## Worked example with crystals that contain aluminium and their elastic constant C33, elastic constant C13 and estimated Vickers hardness

Each row of the table below is one of 11 crystals that contain aluminium. The columns give the elastic constant C33, elastic constant C13 and estimated Vickers hardness, which we calculated with GFN1-xTB in tblite 0.8.0.

```
crystal     structure  C33 (GPa)  C13 (GPa)  estimated Vickers hardness (GPa)
AlGa4As5          R3m      105.9      32.03                              4.43
Al5As2P3          R3m      130.6      37.85                              5.08
Al5As3P2          R3m      126.6      38.51                              4.83
Al3As2P          P3m1      126.0      39.34                              4.69
AlGa4SbAs4      I-4m2       80.5      45.52                              3.96
Al2GaAs3        I-4m2       85.4      51.31                              4.29
Al4GaAs4P         I-4       93.3      52.20                              4.65
Al4GaAs5          I-4       88.8      52.79                              4.26
Al2InP3         I-4m2       93.8      56.94                              4.73
Al4SbAsP2         I-4       96.6      58.45                              4.75
AlB3P4          P-4m2      237.4      78.81                             12.40
```

The highest estimated Vickers hardness in the table belonged to AlB3P4, with 12.40 GPa, and the lowest to AlGa4SbAs4, with 3.96 GPa. As a rule, a higher estimated Vickers hardness went along with a higher elastic constant C33 in this table. The rule was a tendency, and it had exceptions. The trend did not hold for every pair. Al2InP3 had the higher estimated Vickers hardness (4.73 GPa against 4.43 GPa), yet its elastic constant C33 (93.8 GPa) was lower than that of AlGa4As5 (105.9 GPa).

These results did not show whether each of the crystals can be made in practice, and some of them exist only on paper.